The elastic constant C44 and formation energy of 12 crystals that contain silicon follow, all computed in UPET with PET-OMat-S.

| crystal | C44 (GPa) | formation energy (eV/atom) |
|---|---|---|
| ZrSi2N3 (P-3m1) | 130.39 | -0.575 |
| Ni2Pt2SiGe (P4mm) | 39.23 | -0.514 |
| Co3RuSi3Ge (R3) | 96.09 | -0.488 |
| Ru2SiGe (P4/mmm) | 69.02 | -0.393 |
| HfMo2Si2 (I4/mmm) | 46.43 | -0.318 |
| Co4PtRuSi6 (I-42m) | 34.31 | -0.315 |
| PdIrSi2 (P4/mmm) | 6.42 | -0.259 |
| VRuSi (half-Heusler) | 13.72 | -0.258 |
| V2FeSi (Heusler) | 75.81 | -0.209 |
| Na2Al2SiSn (P4mm) | 18.07 | -0.106 |
| Si2Ge3Sn3 (P3m1) | 24.92 | 0.137 |
| SiBi7 (Pm-3m) | 1.61 | 0.235 |

The elastic constant C44 ranges from 1.61 GPa for SiBi7 to 130.39 GPa for ZrSi2N3. Crystals with a higher elastic constant C44 tend to have a lower formation energy. Compare V2FeSi with Ni2Pt2SiGe: the elastic constant C44 of V2FeSi is higher at 75.81 GPa (against 39.23 GPa), but its formation energy of -0.209 eV/atom is higher than the -0.514 eV/atom of Ni2Pt2SiGe.